In this exercise we look at 14 crystals of space group C2/m. For each one, the bulk modulus and longitudinal speed of sound were calculated with PET-OMat-S, using UPET 0.3.1.

| crystal | bulk modulus (GPa) | longitudinal speed of sound (km/s) |
|---|---|---|
| ZrHf2TiN4 | 242 | 6.500 |
| CoNi4 | 198 | 6.029 |
| Co3NiPd2O6 | 169 | 6.045 |
| Al5Co2Ir3 | 204 | 5.544 |
| YSc2In2N5 | 165 | 6.864 |
| TaNbVC3 | 290 | 7.506 |
| VZn2AsO7 | 110 | 5.827 |
| ZnCd2C3N6 | 90 | 5.301 |
| Al5Cu3Ag2 | 95 | 5.045 |
| ZrHf2C2N | 238 | 6.559 |
| TiV2Cr2N5 | 247 | 8.104 |
| HfTi2N3 | 253 | 7.260 |
| Ni7RuSi4 | 206 | 6.299 |
| ZrHf2CrC4 | 221 | 6.528 |

As a rule, bulk modulus and longitudinal speed of sound move together in this table. A higher bulk modulus tends to come with a higher longitudinal speed of sound, though not in every case. An exception appears with Ni7RuSi4 and YSc2In2N5. Although Ni7RuSi4 has the higher bulk modulus (206 GPa against 165 GPa), its longitudinal speed of sound of 6.299 km/s is lower than the 6.864 km/s of YSc2In2N5. The same kind of exception turns up again for Al5Co2Ir3 and Co3NiPd2O6. Here Al5Co2Ir3 has the higher bulk modulus, 204 GPa against 169 GPa for Co3NiPd2O6, yet its longitudinal speed of sound of 5.544 km/s is lower than the 6.045 km/s found for Co3NiPd2O6. If we pick out the 3 crystals that contain titanium, their mean bulk modulus is 247 GPa, compared with 181 GPa for the remaining ones. Reading down the bulk modulus column, TaNbVC3 has the highest value at 290 GPa, and ZnCd2C3N6 has the lowest at 90 GPa.